Calculated formation energy and volume per atom for crystals that contain niobium

This table holds the calculated formation energy and volume per atom of 7 crystals that contain niobium. The calculations were done in SIESTA 5.4.2 at the PBEsol level.

| crystal | structure | formation energy (eV/atom) | volume per atom (Å³) |
|---|---|---|---|
| NbCu3Te3Se | R3m | -0.19 | 25.006 |
| NbV2Te6 | C2/m | -0.37 | 24.774 |
| Ta2NbTe6 | C2/m | -0.37 | 25.877 |
| Nb2V3WC3 | R3 | -0.48 | 12.045 |
| TiTa2Nb2N5 | C2/m | -1.54 | 10.352 |
| TiNbN2 | P-6m2 | -1.71 | 10.152 |
| NbFeO4 | I-4m2 | -2.16 | 12.191 |

The volume per atom is largest for Ta2NbTe6 (25.877 Å³) and smallest for TiNbN2 (10.152 Å³). In most cases, the crystal with the larger volume per atom also has the higher formation energy. NbFeO4 and TiTa2Nb2N5 go against this tendency. With a volume per atom of 12.191 Å³, NbFeO4 is above TiTa2Nb2N5 (10.352 Å³), while the formation energy of NbFeO4, -2.16 eV/atom, is lower than that of TiTa2Nb2N5, -1.54 eV/atom. Averaged over the 3 crystals that contain tellurium, the volume per atom is 25.219 Å³. For the remaining crystals the mean is 11.185 Å³. Nb2V3WC3 has a volume per atom of 12.045 Å³ and NbFeO4 one of 12.191 Å³, nearly the same. The formation energy, however, comes out as -0.48 eV/atom for Nb2V3WC3 and -2.16 eV/atom for NbFeO4.